## Ionisation energy, band gap and electron affinity computed for films with (110) faces

Table 1 gives calculated values of ionisation energy, band gap and electron affinity for 14 films with (110) faces. The calculations used PBE and were run in Quantum ESPRESSO. The crystal structures were relaxed beforehand with PBEsol.

\begin{tabular}{lrrrrr}
\hline
crystal & crystal structure & film & ionisation energy (eV) & band gap (eV) & electron affinity (eV) \\
\hline
BaO(110) & rock salt & 11.7 Å & 2.68 & 1.55 & 1.129 \\
RbBr(110) & rock salt & 14.5 Å & 5.47 & 3.83 & 1.642 \\
Ba2PtH6(110) & Cmce & 8.2 Å & 3.73 & 2.06 & 1.670 \\
PbS(110) & rock salt & 8.3 Å & 4.53 & 1.30 & 3.239 \\
SiC(110) & zinc blende & 12.3 Å, H-capped & 5.09 & 1.81 & 3.273 \\
Si(110) & diamond & 5.8 Å, H-capped & 4.87 & 1.49 & 3.379 \\
SiGe(110) & zinc blende & 13.8 Å, H-capped & 4.47 & 0.93 & 3.539 \\
CdTe(110) & zinc blende & 13.8 Å & 5.19 & 1.29 & 3.907 \\
GaAs(110) & zinc blende & 10.0 Å & 4.90 & 0.75 & 4.151 \\
GaP(110) & zinc blende & 11.6 Å & 5.31 & 1.12 & 4.184 \\
ZnSnAs2(110) & I-42d & 4.1 Å & 5.09 & 0.89 & 4.195 \\
CdS(110) & – & 10 Å, S at the surface & 5.93 & 1.60 & 4.330 \\
CdO(110) & zinc blende & 7.2 Å & 5.68 & 0.62 & 5.063 \\
BP(110) & zinc blende & 11.2 Å & 5.54 & 0.23 & 5.314 \\
\hline
\end{tabular}

Crystals with a higher ionisation energy tend to have a larger electron affinity. One exception concerns RbBr(110) and SiGe(110). Of the two, RbBr(110) has the higher ionisation energy, at 5.47 eV compared with 4.47 eV. Its electron affinity of 1.642 eV is nevertheless smaller than the 3.539 eV found for SiGe(110). RbBr(110) and BP(110) have nearly the same ionisation energy, 5.47 eV and 5.54 eV. Their electron affinities differ clearly, at 1.642 eV and 5.314 eV.